Calculations with MACE-MPA-0 in MACE give the density and volume per atom of 10 crystals that contain sodium, collected in the table below. The column for mean atomic mass is the exception here: it is read off the formula, not computed.

| crystal | structure | density (g/cm³) | mean atomic mass (u) | volume per atom (Å³) |
|---|---|---|---|---|
| Rb2Na | P-3m1 | 1.5 | 64.64 | 70.9 |
| Na2Se | antifluorite | 2.6 | 41.65 | 26.7 |
| NaNiO2 | P6_3/mmc | 3.9 | 28.42 | 12.0 |
| Na2Sb2SeO3 | Imm2 | 4.3 | 52.06 | 20.2 |
| Cs2NaCrF6 | Fm-3m | 4.3 | 45.48 | 17.7 |
| NaVSe2 | R-3m | 4.5 | 57.97 | 21.5 |
| NaCrSe2 | R-3m | 4.5 | 58.23 | 21.3 |
| Na4ZnCdFe2As4 | I-42m | 4.6 | 56.76 | 20.4 |
| NaBiP2Se6 | P2_1 | 4.7 | 76.77 | 27.2 |
| NaBiS2 | R-3m | 5.0 | 74.02 | 24.5 |

By and large, the larger the volume per atom, the higher the mean atomic mass. The tendency has exceptions, among them Na2Se and NaCrSe2. Although the volume per atom of Na2Se is larger, at 26.7 Å³ against 21.3 Å³, its mean atomic mass is lower: 41.65 u against 58.23 u. Rb2Na tops the list for volume per atom with 70.9 Å³, while NaNiO2 comes last with 12.0 Å³.